Crystals of three elements: volume per atom, elastic constant C12, Young's modulus and elastic constant C11

Here are volume per atom, elastic constant C12, Young's modulus and elastic constant C11 for 16 crystals of three elements. None of these are measured. They were calculated with PBEsol in Quantum ESPRESSO.

```
crystal,volume per atom (Å³),C12 (GPa),Young's modulus (GPa),C11 (GPa)
SiGeO4 (I-4),15.39,-16.6,53.82,68
ZnPdF6 (R-3),12.24,5.3,64.61,62
YTlTe2 (R-3m),32.85,17.1,54.64,63
NaCdCl3 (cubic perovskite),27.07,20.4,33.04,66
RbScSe2 (R-3m),26.58,22.9,66.39,80
HgCdTe2 (R3m),34.58,33.0,37.32,65
La3InN (Pm-3m),26.03,36.7,112.64,143
Mg3ZnS4 (Pm-3m),16.97,44.1,132.39,153
Li2MoO4 (spinel),10.55,54.0,96.92,106
ScInN2 (P4/mmm),11.88,82.3,300.88,384
MgAl2C2 (P-3m1),11.39,90.1,231.87,338
MgScAu2 (Heusler),17.97,92.8,103.10,137
Sc4CN3 (Pm-3m),11.44,102.8,342.21,392
MgNi2Sn (Heusler),14.12,113.4,140.00,162
ZrZnCu2 (Heusler),14.27,125.2,129.98,183
AlGaCo2 (Heusler),11.30,163.9,252.34,275
```

As a rule, a larger volume per atom comes with a lower Young's modulus. The rule is not strict. MgNi2Sn and Li2MoO4 are one exception. The volume per atom of MgNi2Sn is larger (14.12 Å³ against 10.55 Å³). But its Young's modulus is higher (140.00 GPa against 96.92 GPa). Compare also La3InN with ZnPdF6. The volume per atom is larger for La3InN (26.03 Å³) than for ZnPdF6 (12.24 Å³). The Young's modulus of La3InN (112.64 GPa) is nevertheless higher than that of ZnPdF6 (64.61 GPa).